A look at surface energy and band gap in films that contain arsenic

Using the unnamed code and PBEsol, we calculated the surface energy and band gap for 11 films that contain arsenic, and the table shows the results.

| crystal | crystal structure | film | surface energy (J/m²) | band gap (eV) |
|---|---|---|---|---|
| CdPbAsP(010) | Cc | 12.9 Å | 0.5 | 0.234 |
| NiRhAs(001) | P4/nmm | 12.2 Å | 1.7 | 0.000 |
| LaAs(001) | rock salt | 12.2 Å | 0.7 | 0.000 |
| Zr2AsN(110) | P4/mmm | 5.0 Å | 0.1 | 0.000 |
| Ga2In3As3P2(11-20) | R3m | 6.2 Å | 0.6 | 0.381 |
| MgSnAs2(11-20) | R3m | 8.6 Å | 0.5 | 0.595 |
| ZnAl4As4Se(11-20) | R3m | 8.0 Å | 0.7 | 1.178 |
| Ga2AsP(110) | I-42d | 13.7 Å | 0.8 | 0.738 |
| Sr2ZnAsP(100) | Cmc2_1 | 4.2 Å | 0.8 | 0.375 |
| Ba3LaAs2(100) | Immm | 9.3 Å | 0.4 | 0.000 |
| MnCrAs2(010) | Pmc2_1 | 12.2 Å | 2.3 | 0.000 |

Sorting the crystals by band gap does not bring any clear order to their surface energies. MnCrAs2(010) has the highest surface energy in the table, at 2.3 J/m², and Zr2AsN(110) the lowest, at 0.1 J/m².